Below you find the gap between filled and empty levels and maximum atomic spin moment of 18 point defects in crystals that contain oxygen. None of these values were measured. They were calculated with mBJ in VASP. Keep in mind how the structures were prepared. They were relaxed earlier with r2SCAN.

```
crystal       crystal structure                                     defect  gap between filled and empty levels (eV)  max. spin moment of an atom (μB)
LiIO3                      P6_3                I vacancy, cell of 29 atoms                                     0.000                              0.13
GeSnO4                     Cmmm                                     25% Ta                                     0.000                              0.69
YNbO4                      P2/c                 Mo-doped, cell of 24 atoms                                     1.298                              0.81
Zr3HfO8                   P-4m2                                    8.33% Y                                     0.000                              0.09
In2O3                      R-3c                                   12.5% Cd                                     0.000                              0.21
RhBO3                      R-3c                 Ru-doped, cell of 40 atoms                                     1.807                              0.85
Al2O3                      R-3c                 Te-doped, cell of 40 atoms                                     1.887                              0.53
ZnAlGaO4                   Imma        Zn-on-Al antisite, cell of 28 atoms                                     0.000                              0.16
MgAl2Ga2CdO8               Imm2        Mg-on-Al antisite, cell of 28 atoms                                     0.000                              0.30
SiGe3O8                      P2                 In-doped, cell of 24 atoms                                     0.459                              0.39
LaYP2O8                   I-4m2                                     25% Ge                                     0.000                              0.17
MgO                   rock salt                 Ga-doped, cell of 32 atoms                                     0.405                              0.47
B6O                        R-3m                                    12.5% N                                     0.625                              0.45
GaAgO2                     R-3m                 Pb-doped, cell of 28 atoms                                     0.000                              0.45
Al3InO6                      R3          Al interstitial, cell of 41 atoms                                     0.000                              0.14
ScAlO3                      R3c                 Ge-doped, cell of 40 atoms                                     0.862                              0.46
LiNbO3                      R3c               Li vacancy, cell of 39 atoms                                     0.000                              0.22
B3BiO6                       C2  B vacancy (4-fold site), cell of 29 atoms                                     1.305                              0.78
```

The maximum atomic spin moment is largest for Ru-doped RhBO3. Its value is 0.85 μB. The maximum atomic spin moment is smallest for Zr3HfO8 with 8.33% Y. Its value is 0.09 μB. Now compare the gap between filled and empty levels with the maximum atomic spin moment. Crystals with a larger gap between filled and empty levels mostly have a larger maximum atomic spin moment as well. This is a tendency, not a strict rule. Take In-doped SiGe3O8 and GeSnO4 with 25% Ta as a counterexample. Their gap between filled and empty levels values are 0.459 eV and 0.000 eV. Their maximum atomic spin moment values are 0.39 μB and 0.69 μB. So In-doped SiGe3O8 has the larger gap between filled and empty levels, but its maximum atomic spin moment is smaller. Take the 3 crystals that contain boron. Their maximum atomic spin moment averages 0.69 μB. The other crystals average 0.35 μB.